# Table of maximum shift of a host atom, defect formation energy and outward shift of the neighbours, point defects in crystals that contain ruthenium

Calculations with SevenNet-0 in SevenNet gave the maximum shift of a host atom, defect formation energy and outward shift of the neighbours shown here. The set covers 11 point defects in crystals that contain ruthenium.

| crystal | crystal structure | defect | max. shift of a host atom (Å) | defect formation energy (eV) | mean outward shift of neighbours (Å) |
|---|---|---|---|---|---|
| RuRe | R-3m | Re-on-Ru antisite, cell of 32 atoms | 0.025 | -0.1 | 0.009 |
| TaNbRu6 | P4/mmm | Ru-on-Ta antisite, cell of 32 atoms | 0.052 | 1.4 | -0.043 |
| Al6Co3NiRu2 | Pmmm | Ni-on-Ru antisite, cell of 24 atoms | 0.057 | 0.2 | -0.003 |
| NiRuSi4 | P4/mmm | Ni vacancy, cell of 23 atoms | 0.100 | 1.7 | -0.100 |
| IrRu3O8 | C2/m | O vacancy (site 3 of 3), cell of 23 atoms | 0.102 | 3.5 | 0.033 |
| ThRu2B2 | Fddd | Th vacancy, cell of 29 atoms | 0.139 | 3.5 | 0.004 |
| Al2Ru | P4/mmm | Al vacancy, cell of 23 atoms | 0.174 | 1.5 | -0.059 |
| RuO2 | P4_2/mnm | O vacancy, cell of 23 atoms | 0.211 | 3.2 | 0.128 |
| TiRuO4 | P-42_1m | Ru vacancy, cell of 23 atoms | 0.261 | 3.5 | 0.142 |
| HfIrRu2O8 | Pmmm | O vacancy (next to 3 Ru), cell of 23 atoms | 0.261 | 2.7 | 0.193 |
| RuPbO4 | P-42_1m | Pb-on-Ru antisite, cell of 24 atoms | 0.272 | 1.0 | 0.196 |

In most cases, where the outward shift of the neighbours is larger, the maximum shift of a host atom is larger. Not all pairs follow the trend. The Re-on-Ru antisite in RuRe has a larger outward shift of the neighbours than the Al vacancy in Al2Ru (0.009 Å vs. -0.059 Å). Its maximum shift of a host atom is smaller, though: 0.025 Å vs. 0.174 Å. The Ru-on-Ta antisite in TaNbRu6 and the Ni vacancy in NiRuSi4 are another exception. The Ru-on-Ta antisite in TaNbRu6 has the larger outward shift of the neighbours, -0.043 Å against -0.100 Å. Yet its maximum shift of a host atom is smaller, 0.052 Å against 0.100 Å.